Tabulated are calculated band gap and mean nearest-neighbour distance (PBE, CP2K) for 13 crystals that contain oxygen.

| crystal | structure | band gap (eV) | mean nearest-neighbour distance (Å) |
|---|---|---|---|
| La2Hf2O7 | Fd-3m | 4.6 | 2.1555 |
| La3ScO6 | R3 | 4.1 | 2.2346 |
| YAuO2 | P6_3/mmc | 2.7 | 2.1070 |
| ZrSiPbO6 | P2 | 2.0 | 1.7920 |
| MgV2O6 | Amm2 | 1.9 | 1.7698 |
| NbPb2SbO6 | Amm2 | 1.5 | 2.0200 |
| Nb2PbAs2O9 | I4/mmm | 1.4 | 2.0442 |
| WSi2PbO8 | Pm | 0.6 | 1.8384 |
| W2MoO9 | P4/mmm | 0.0 | 1.9039 |
| TiAlO3 | R3c | 0.0 | 1.9147 |
| SrCuO2 | Cmcm | 0.0 | 2.0621 |
| Cs2LaTa2O8 | P4/mmm | 0.0 | 2.3014 |
| ZrNbO4 | P2_1/m | 0.0 | 2.0546 |

The mean nearest-neighbour distance is largest for Cs2LaTa2O8, at 2.3014 Å, and smallest for MgV2O6, at 1.7698 Å. No clear trend links the mean nearest-neighbour distance to the band gap for these crystals. PBE usually gives band gaps smaller than measured.